The table below lists the maximum atomic spin moment and maximum gap near the Fermi level of 7 point defects in crystals that contain iodine, calculated with LDA in SIESTA. Before these calculations, the structures had been relaxed with a different method, PBEsol.

| crystal | crystal structure | defect | max. spin moment of an atom (μB) | max. gap near the Fermi level (eV) |
|---|---|---|---|---|
| Cs2Mg2I3Br3 | P-6m2 | Al-doped, cell of 30 atoms | 0.370 | 2.119 |
| Rb2IBrO6 | R3m | 16.7% N | 0.830 | 2.068 |
| Ag5IO6 | R-3c | O interstitial, cell of 25 atoms | 0.577 | 0.289 |
| KI | Immm | Te-doped, −2.25% biaxial strain in the (110) plane, cell of 32 atoms | 0.767 | 3.066 |
| Rb2ICl | P4/mmm | Te-doped, cell of 32 atoms | 0.669 | 2.534 |
| K2PtI6 | P4/mnc | Se-doped, cell of 36 atoms | 0.638 | 0.471 |
| MgI2 | – | Mg vacancy, sheet, cell of 35 atoms | 0.216 | 3.451 |

The maximum gap near the Fermi level ranges from 0.289 eV for the O interstitial in Ag5IO6 up to 3.451 eV for the Mg vacancy in MgI2. Knowing the maximum atomic spin moment of a crystal here tells you little about its maximum gap near the Fermi level.